This table contains 7 crystals that contain iridium with their density and bulk modulus, calculated with SevenNet-0 in SevenNet.

| crystal | density (g/cm³) | bulk modulus (GPa) |
|---|---|---|
| Ni4Pt3IrSi8 (Pm) | 9.27 | 142 |
| TiAl2Ir (I-4m2) | 8.17 | 171 |
| ZrVIrSi2 (I-4m2) | 8.35 | 176 |
| ThIr2 (cubic Laves) | 17.83 | 205 |
| Co3Ir5Mo8 (Fmm2) | 13.80 | 246 |
| IrO2 (Pa-3) | 12.40 | 277 |
| HfNbIr6 (Fm-3m) | 19.29 | 296 |

Density: maximum 19.29 g/cm³ for HfNbIr6, minimum 8.17 g/cm³ for TiAl2Ir. The data show a general tendency for bulk modulus to increase as density increases. ThIr2 and IrO2 do not follow this tendency. The density of ThIr2 is higher (17.83 g/cm³ vs. 12.40 g/cm³), yet its bulk modulus is lower than that of IrO2 (205 GPa vs. 277 GPa).